This brief covers 11 crystals that contain bismuth. The band gaps in the table come from my HSE06 calculations in VASP 6.6.1. The crystal structures were relaxed beforehand with PBEsol. Mean atomic masses come from the chemical formulas and are not part of the computed results.

```
crystal    structure  band gap (eV)  mean atomic mass (u)
ScAl2BiO6   P4_2/mcm          3.631                 40.39
AgBiTe2       P4/mmm          0.000                143.01
B3BiSbAs        P3m1          1.062                 73.02
InBi          P4/nmm          0.000                161.90
Ba4BiSb         I4mm          0.000                146.68
CaMg2Bi2       P-3m1          1.088                101.33
LaAl2BiO6      I-42m          3.685                 49.78
CuBiSeO       P4/nmm          1.246                 91.87
ScAl2BiO6      I-42m          3.758                 40.39
Ga2BiP         I-42d          0.538                 94.85
Li2VBiO6          R3          2.443                 36.98
```

On the whole, a higher mean atomic mass mostly comes with a smaller band gap here. LaAl2BiO6 and Li2VBiO6 do not fit the tendency. With 49.78 u against 36.98 u, LaAl2BiO6 has the higher mean atomic mass, while its band gap of 3.685 eV is larger than the 2.443 eV of Li2VBiO6. The crystals that contain aluminium, 3 in number, average 3.691 eV in band gap, while the rest average 0.797 eV.